## Crystals of space group R3m: maximum zone-centre phonon frequency without LO shift, volume per atom and Fermi velocity

Calculated values, PBEsol in the unnamed plane-wave code: maximum zone-centre phonon frequency without LO shift, volume per atom and Fermi velocity for 10 crystals of space group R3m, one row per crystal.

```
crystal  max. phonon at Γ, no LO shift (cm⁻¹)  volume per atom (Å³)  mean Fermi velocity (×10⁵ m/s)
InCuO2                                  446.3                  13.5                           1.916
V2AlC                                   725.5                  11.7                           3.241
HfTiC                                   616.0                  14.4                           3.261
TiMoC                                   692.8                  12.4                           2.638
WMoSi                                   364.6                  14.8                           3.852
CdGeBiP                                 386.5                  24.7                           8.824
GaAgSn                                  163.2                  20.6                          10.172
TiWGe                                   283.4                  15.7                           2.985
MoGeC2                                  661.5                  12.3                           3.310
TaMoCN                                  728.2                  10.6                           5.664
```

Crystals with a higher maximum zone-centre phonon frequency without LO shift mostly have a smaller volume per atom, though not in every case. CdGeBiP and TiWGe do not fit the trend: maximum zone-centre phonon frequency without LO shift 386.5 cm⁻¹ against 283.4 cm⁻¹, yet volume per atom 24.7 Å³ against 15.7 Å³, so the volume per atom of CdGeBiP is larger.